The data set covers 7 crystals that contain zinc. For each of them the density and net spin moment per atom were calculated in GPAW with PBEsol, and the results are listed in the table.

| crystal | structure | density (g/cm³) | net moment per atom (μB) |
|---|---|---|---|
| Mn3Zn5Ag2 | P4/mmm | 8.57 | 0.823 |
| Mn3Zn2Cd | Cmmm | 8.10 | 1.490 |
| Mn2ZnAl | P4/mmm | 6.58 | 1.252 |
| MnZnSe2 | Cm | 5.05 | 0.000 |
| LaMn4Zn8 | I4/mmm | 7.48 | 0.769 |
| LaMnZn2 | P4/mmm | 7.35 | 0.798 |
| Mn3Zn2Au | P-3m1 | 9.64 | 1.727 |

The density is highest for Mn3Zn2Au, with 9.64 g/cm³, and lowest for MnZnSe2, with 5.05 g/cm³. As a rule, though not without exceptions, the crystals whose density is higher are also those whose net spin moment per atom is larger. One departure from this trend is LaMn4Zn8: its density of 7.48 g/cm³ is higher than that of Mn2ZnAl (6.58 g/cm³), yet its net spin moment per atom, 0.769 μB, is smaller than the 1.252 μB of Mn2ZnAl.